# Minimum direct gap and ionisation energy calculated for sheets that contain selenium

The table below gives the minimum direct gap and ionisation energy for 16 sheets that contain selenium. All values were obtained from LDA calculations carried out in GPAW. All calculations were performed on structures that had previously been relaxed with PBE.

<table>
<tr><th>crystal</th><th>minimum direct gap (eV)</th><th>ionisation energy (eV)</th></tr>
<tr><td>GaSe</td><td>1.769</td><td>5.79</td></tr>
<tr><td>WMoSe4</td><td>1.454</td><td>5.47</td></tr>
<tr><td>Sc2Sb2Te3SeS2</td><td>1.291</td><td>5.64</td></tr>
<tr><td>WTeSe</td><td>1.177</td><td>5.10</td></tr>
<tr><td>Bi4Se3S3</td><td>1.128</td><td>6.33</td></tr>
<tr><td>As4Se3S3</td><td>1.084</td><td>5.78</td></tr>
<tr><td>Bi2Sb4Te3Se6</td><td>0.978</td><td>5.79</td></tr>
<tr><td>Hf3Se2S4</td><td>0.964</td><td>6.14</td></tr>
<tr><td>BiSb3Te4Se2</td><td>0.927</td><td>5.38</td></tr>
<tr><td>BiSb3Se6</td><td>0.899</td><td>5.85</td></tr>
<tr><td>Bi5SbSe9</td><td>0.862</td><td>6.06</td></tr>
<tr><td>SnBiSbSe4</td><td>0.836</td><td>5.78</td></tr>
<tr><td>Sb2Se3</td><td>0.830</td><td>5.27</td></tr>
<tr><td>Bi2Sb2Te3SeS2</td><td>0.826</td><td>5.66</td></tr>
<tr><td>Bi2As4Te3Se6</td><td>0.700</td><td>5.77</td></tr>
<tr><td>ZrTeSe</td><td>0.509</td><td>6.07</td></tr>
</table>

The ionisation energy ranges from 5.10 eV for WTeSe to 6.33 eV for Bi4Se3S3. Within this set, the minimum direct gap and the ionisation energy show no clear relation to each other.